The table lists Young's modulus, mean nearest-neighbour distance and bulk modulus for 16 crystals of space group P31m, calculated with PET-OMat-S in UPET 0.3.1.

| crystal | Young's modulus (GPa) | mean nearest-neighbour distance (Å) | bulk modulus (GPa) |
|---|---|---|---|
| Cd2BiAsSe6 | 17.3 | 2.6717 | 25.2 |
| Y3TiCd5Si6 | 93.3 | 2.6707 | 68.9 |
| AlGa2In3Sb3As3 | 54.2 | 2.6509 | 43.0 |
| Ca3Zn6Bi2As3P | 55.2 | 2.6504 | 47.5 |
| Al2GaIn3Sb3As3 | 56.1 | 2.6492 | 44.4 |
| Y3Ti5CdSi6 | 85.5 | 2.6283 | 82.2 |
| FeCoNiPd | 170.1 | 2.5449 | 81.9 |
| Al3In3SbAs2P3 | 78.1 | 2.5294 | 57.6 |
| Ga6Sb3As2P | 76.9 | 2.5047 | 51.1 |
| FeCo3Ni3Pd2 | 235.3 | 2.4828 | 202.0 |
| Al6As5P | 102.8 | 2.4415 | 67.3 |
| Si6Ge5Sn | 115.8 | 2.4177 | 68.5 |
| Ga6As3PN2 | 117.3 | 2.1823 | 80.6 |
| Al2GaIn9N12 | 159.0 | 2.0750 | 128.8 |
| Sc3Al2InN6 | 161.3 | 1.9930 | 145.6 |
| Ta2NbCr3N6 | 114.1 | 1.9461 | 195.2 |

- In most cases a higher Young's modulus comes with a smaller mean nearest-neighbour distance.
- Not every pair follows this. For FeCo3Ni3Pd2 the Young's modulus is 235.3 GPa, for Ta2NbCr3N6 it is 114.1 GPa, yet the mean nearest-neighbour distance of FeCo3Ni3Pd2, at 2.4828 Å, is larger than the 1.9461 Å of Ta2NbCr3N6.
- Al6As5P and FeCoNiPd give one more exception. Although the Young's modulus of FeCoNiPd is higher (170.1 GPa compared with 102.8 GPa), the mean nearest-neighbour distance of FeCoNiPd is larger: 2.5449 Å compared with 2.4415 Å for Al6As5P.
- The mean nearest-neighbour distance is largest for Cd2BiAsSe6 and smallest for Ta2NbCr3N6, at 2.6717 Å and 1.9461 Å.